Computed density and formation energy for crystals that contain gallium

Calculations with SevenNet-l3i5+D3(BJ), run in SevenNet 0.13.0, provide the density and formation energy of the 17 crystals that contain gallium below.

| crystal | structure | density (g/cm³) | formation energy (eV/atom) |
|---|---|---|---|
| AlGa3As2P2 | Cm | 4.36 | -0.41 |
| GaIn3Se3S | Pm | 5.14 | -0.52 |
| GaS | R-3m | 3.93 | -0.73 |
| AlGaIn2Sb4 | Cm | 5.33 | -0.06 |
| GaAlAs2 | P1 | 4.46 | -0.38 |
| GaCuBr4 | C2/m | 5.02 | -0.74 |
| GaIn2Sb3 | Cc | 5.63 | -0.06 |
| AlGaIn6N8 | Pm | 6.41 | -0.23 |
| AlGa2InO6 | P-3m1 | 5.79 | -2.05 |
| LiGaS2 | I-42d | 3.01 | -1.13 |
| AlGaO3 | Cmc2_1 | 4.78 | -2.40 |
| Al2GaP3 | Imm2 | 2.97 | -0.53 |
| Ga3InS4 | P3m1 | 4.13 | -0.67 |
| MgZnAlGa3O8 | R3m | 5.21 | -2.24 |
| AlGa2InSbAs3 | Cm | 5.03 | -0.22 |
| Y3AlGa4N8 | C222 | 6.18 | -0.87 |
| Mg2Ga2O5 | P2_1/m | 4.11 | -2.28 |

Of all entries, AlGaIn6N8 has the highest density (6.41 g/cm³) and Al2GaP3 the lowest density (2.97 g/cm³). No clear pattern connects the densities in this table with the formation energies. Averaged over the 4 crystals that contain sulfur, the density is 4.05 g/cm³. The remaining crystals average 5.02 g/cm³.